## Crystals that contain oxygen compared by band gaps

Calculated values only: band gaps of 8 crystals that contain oxygen, obtained with GPAW at the revPBE+D3 level. Geometries come from an earlier relaxation with PBE. Mean atomic masses come from the formulas, not from the calculations.

```
crystal    structure  mean atomic mass (u)  band gap (eV)
Zn2CuO3         P3m1                    40            0.0
SiGeO4        P2_1/c                    27            2.5
Mg3ZnO4         C2/m                    25            3.1
Mg3ZnO4       P4/mmm                    25            2.5
GeSnO4          Cmmm                    43            0.7
Ga2O3           C2/m                    37            2.1
SrAgOF        P4/nmm                    58            0.4
AlGaIn2O6         Cm                    42            1.7
```

A higher mean atomic mass tends to come with a smaller band gap in this set. Compare GeSnO4 with Zn2CuO3. The mean atomic mass of GeSnO4 is 43 u, that of Zn2CuO3 40 u, and yet the band gap of GeSnO4 (0.7 eV) is larger than that of Zn2CuO3 (0.0 eV). At 3.1 eV, the band gap of Mg3ZnO4 (C2/m) is the largest in the set, while Zn2CuO3 sits at the bottom with 0.0 eV.